Crystals that contain aluminium, calculated mean nearest-neighbour distance, bulk modulus and Debye temperature

The table lists mean nearest-neighbour distance, bulk modulus and Debye temperature for 17 crystals that contain aluminium, calculated with PET-MAD-S 1.6 in UPET 0.3.1. Mean atomic mass is taken from the formula alone.

| crystal | structure | mean nearest-neighbour distance (Å) | bulk modulus (GPa) | mean atomic mass (u) | elastic Debye temperature (K) |
|---|---|---|---|---|---|
| AlIn2Sb2As | I-4m2 | 2.6707 | 48.9 | 96 | 223.3 |
| Al4Sb3As | P-4m2 | 2.6086 | 54.3 | 69 | 300.7 |
| Al2GaSb2As | Cm | 2.5377 | 55.2 | 74 | 292.9 |
| Al2In4SbAs3P2 | P1 | 2.4936 | 60.2 | 77 | 278.4 |
| Al3GaSbAs3 | R3m | 2.4978 | 61.8 | 62 | 334.9 |
| Al6SbAs3P2 | Cm | 2.4346 | 67.9 | 48 | 394.6 |
| Y2Al5In | I4/mmm | 3.0433 | 68.0 | 53 | 419.3 |
| AlGaInAsP2 | Pmm2 | 2.4137 | 69.4 | 58 | 354.5 |
| Al3As2P | I-4m2 | 2.4224 | 70.9 | 44 | 422.9 |
| Al8GaInP10 | Cm | 2.3737 | 78.0 | 36 | 482.1 |
| GaAlP2 | P3m1 | 2.3647 | 80.8 | 40 | 471.1 |
| Al3Ga2P4N | Imm2 | 2.2045 | 91.1 | 36 | 527.6 |
| Al7Mo | Pm-3 | 2.5384 | 113.9 | 36 | 542.0 |
| Al2GaSbN2 | Cm | 2.0467 | 125.2 | 46 | 493.8 |
| TaVAl6 | P4/mmm | 2.6820 | 129.9 | 49 | 582.4 |
| Al2B4P5N | Cm | 1.8690 | 154.2 | 22 | 882.7 |
| Al6PN5 | P3m1 | 1.9220 | 163.4 | 22 | 788.4 |

The highest bulk modulus belongs to Al6PN5 (163.4 GPa), the lowest bulk modulus to AlIn2Sb2As (48.9 GPa). A higher bulk modulus generally goes with a higher Debye temperature here, though not in every case. One exception: the bulk modulus of Al2In4SbAs3P2 is higher than that of Al4Sb3As, 60.2 GPa against 54.3 GPa, yet its Debye temperature, 278.4 K, is lower than 300.7 K. Crystals that contain nitrogen (4 of them) average 133.5 GPa in bulk modulus. The others average 73.8 GPa.